### Distance to the site's neighbours and substitution energy of bromine-doped crystals

The table below lists the distance to the site's neighbours and substitution energy of 10 bromine-doped crystals. All values were calculated with SevenNet-0+D3(BJ) using SevenNet 0.13.0.

```
crystal     crystal structure                                                              defect  mean distance to neighbours (Å)  substitution energy (eV)
SbSeI                  P2_1/c                                          Br-doped, cell of 36 atoms                           2.9402                    -0.202
GaIn3TeSe3               P3m1                                          Br-doped, cell of 32 atoms                           2.8422                    -0.405
BaCd2TeC                 P3m1                                          Br-doped, cell of 30 atoms                           3.3342                    -0.885
Hf4TeSe6S                  Pm                                          Br-doped, cell of 24 atoms                           2.7389                    -0.324
Ga4TeSeS2                P3m1                                          Br-doped, cell of 32 atoms                           2.6021                    -1.187
Ga2TeSe                 P-6m2                                          Br-doped, cell of 32 atoms                           2.6483                    -0.852
HfSeS                    P3m1                                          Br-doped, cell of 27 atoms                           2.7356                    -0.575
Zn2SeS                 Pmn2_1                                          Br-doped, cell of 32 atoms                           2.6018                     0.312
HfNb3O6                   R-3                                          Br-doped, cell of 40 atoms                           2.7025                     3.242
GaInSe2                   R3m  Br-doped, +2% biaxial strain in the (0001) plane, cell of 28 atoms                           2.7047                    -0.302
```

Of all the crystals listed, Br-doped BaCd2TeC has the largest distance to the site's neighbours, at 3.3342 Å. The smallest distance to the site's neighbours belongs to Br-doped Zn2SeS, at 2.6018 Å. No clear connection between the substitution energy and the distance to the site's neighbours can be seen among the crystals listed.

These energies describe neutral defects, where any added or removed atoms are exchanged with the pure elements.